The density, degree of spin polarisation near the Fermi level and volume per atom of crystals that contain calcium

For 12 crystals that contain calcium, the table gives the density, degree of spin polarisation near the Fermi level and volume per atom as calculated with PBEsol. The calculations were run in the unnamed plane-wave code.

```
crystal           structure  density (g/cm³)  degree of spin polarisation (%)  volume per atom (Å³)
CaTiAsI                Pmm2              3.9                            91.66                30.543
CaVAsBr                Pmm2              4.2                            99.65                24.044
CaMnAsBr               Pmm2              4.4                            26.98                23.490
CaTiAsCl               Pmm2              3.6                            70.69                22.660
CaTiAsBr               Pmm2              4.5                            71.18                22.442
CaCoNiGe2             I-4m2              6.3                             4.40                15.866
CaNiF3     cubic perovskite              3.9                            80.07                13.208
BaCaRu2O6                Pm              6.5                             4.11                12.112
BaCaRu2O6            P4/mmm              6.6                             6.22                12.049
CaRuO3     cubic perovskite              5.4                             8.21                11.562
Ca2Cr2O5             P4/mmm              4.3                            85.91                11.410
Ca2VMnO6             P4/mmm              4.5                            31.94                10.454
```

Of the crystals in the table, CaVAsBr has the highest degree of spin polarisation near the Fermi level, at 99.65 %, and BaCaRu2O6 (Pm) has the lowest, at 4.11 %. In this table, a higher density mostly goes along with a lower degree of spin polarisation near the Fermi level. CaTiAsCl and CaVAsBr are one counterexample. The density of CaVAsBr (4.2 g/cm³) is higher than that of CaTiAsCl (3.6 g/cm³), but the degree of spin polarisation near the Fermi level of CaVAsBr (99.65 %) is higher than that of CaTiAsCl (70.69 %). If only the 3 crystals that contain ruthenium are considered, the mean degree of spin polarisation near the Fermi level is 6.18 %. The remaining crystals give a mean of 62.50 %.